### Computed substitution energy and density of states near the Fermi level for a set of point defects in crystals that contain indium

Listed below are 7 point defects in crystals that contain indium, each with its substitution energy and density of states near the Fermi level as calculated with PBEsol in GPAW 26.7.0.

| crystal | crystal structure | defect | substitution energy (eV) | DOS within 0.4 eV of the Fermi level (states/eV per atom) |
|---|---|---|---|---|
| In2Fe2SeC | P4mm | S-doped, cell of 24 atoms | −0.39 | 0.569 |
| In2Pt | antifluorite | Sn-doped, cell of 24 atoms | −0.09 | 0.414 |
| In3AsP2 | P-3m1 | Se-doped, cell of 24 atoms | −1.03 | 0.405 |
| Al3InC3 | P-6m2 | Sn-doped, cell of 28 atoms | −0.07 | 0.273 |
| InPt5P | P4/mmm | Cd-doped, cell of 28 atoms | 0.55 | 0.252 |
| GaInSbAs | P3m1 | Si-doped, cell of 36 atoms | 1.14 | 0.180 |
| GaIn2SbAs2 | P3m1 | Ge-doped, cell of 24 atoms | 0.55 | 0.131 |

With 1.14 eV, Si-doped GaInSbAs has the highest substitution energy in the table, and Se-doped In3AsP2 has the lowest, at −1.03 eV. In general, a higher substitution energy goes with a lower density of states near the Fermi level, though not in every case. One exception is S-doped In2Fe2SeC: its substitution energy is higher than that of Se-doped In3AsP2 (−0.39 eV against −1.03 eV), yet its density of states near the Fermi level, 0.569 states/eV per atom, is higher than that of Se-doped In3AsP2, 0.405 states/eV per atom.

Only neutral defects are treated, and their energies are for atoms exchanged with the pure elements.